I calculated the volume per atom, formation energy, maximum zone-centre phonon frequency without LO shift and minimum optical phonon frequency of 9 crystals of four elements with MACE-MPA-0 in MACE 0.3.16, and the table below lists the results.

```
crystal      structure  volume per atom (Å³)  formation energy (eV/atom)  max. phonon at Γ, no LO shift (cm⁻¹)  min. optical phonon at Γ (cm⁻¹)
Fe2Co6NiSi3     I4/mmm                  11.0                      -0.337                                320.65                            98.63
CoNi3SiGe         P3m1                  11.3                      -0.345                                337.03                            92.11
PdIr3SiGe         Pmma                  14.5                      -0.213                                355.68                           -90.97
BaBiAsO6          P312                  16.2                      -1.701                                597.98                            77.67
YSc6GaN8          Pmm2                  11.7                      -1.640                                614.93                          -119.17
RbScHf2O6       P4/mmm                  15.2                      -3.169                                651.77                          -168.82
Rb6AlGaO6           Cm                  20.7                      -1.839                                655.96                            37.49
LaNbPb2O6         C2/m                  15.9                      -2.366                                695.84                           -58.32
NbPb2BiO6         Amm2                  17.6                      -1.772                                754.87                            46.76
```

Crystals with a higher maximum zone-centre phonon frequency without LO shift mostly have a lower formation energy, though not in every case. Compare NbPb2BiO6 and RbScHf2O6. The maximum zone-centre phonon frequency without LO shift of NbPb2BiO6 is higher (754.87 cm⁻¹ against 651.77 cm⁻¹), and still its formation energy is higher (-1.772 eV/atom against -3.169 eV/atom).

In the phonon table below, a negative frequency stands for an imaginary one. I read any such entry as a sign that the structure is not stable in this form.